Computed lattice parameter b and lattice parameter a, crystals of space group P2/m that contain oxygen

The table below lists the lattice parameter b and lattice parameter a of 9 crystals of space group P2/m that contain oxygen, which we calculate with PET-MAD-S 1.6+D3(BJ) in UPET.

| crystal | b (Å) | a (Å) |
|---|---|---|
| Si3GeO8 | 2.716 | 4.223 |
| HfSi3O8 | 2.804 | 4.312 |
| ZrSi3O8 | 2.812 | 4.317 |
| SiGe3O8 | 2.818 | 4.338 |
| Ti3SiO8 | 2.869 | 4.476 |
| GaAgH4O4 | 3.133 | 4.530 |
| SiSn3O8 | 3.087 | 4.579 |
| Hf3SiO8 | 3.113 | 4.637 |
| Zr3SiO8 | 3.142 | 4.656 |

The table shows a tendency for lattice parameter a and lattice parameter b to rise together. One departure is seen for SiSn3O8, whose lattice parameter a of 4.579 Å is larger than the 4.530 Å of GaAgH4O4, while its lattice parameter b of 3.087 Å is smaller than the 3.133 Å of GaAgH4O4. Zr3SiO8 shows the largest lattice parameter a in the table, at 4.656 Å, while Si3GeO8 has the smallest, at 4.223 Å. The steps down the group in Ti3SiO8 4.476 Å, Zr3SiO8 4.656 Å, Hf3SiO8 4.637 Å do not move the lattice parameter a in one direction throughout.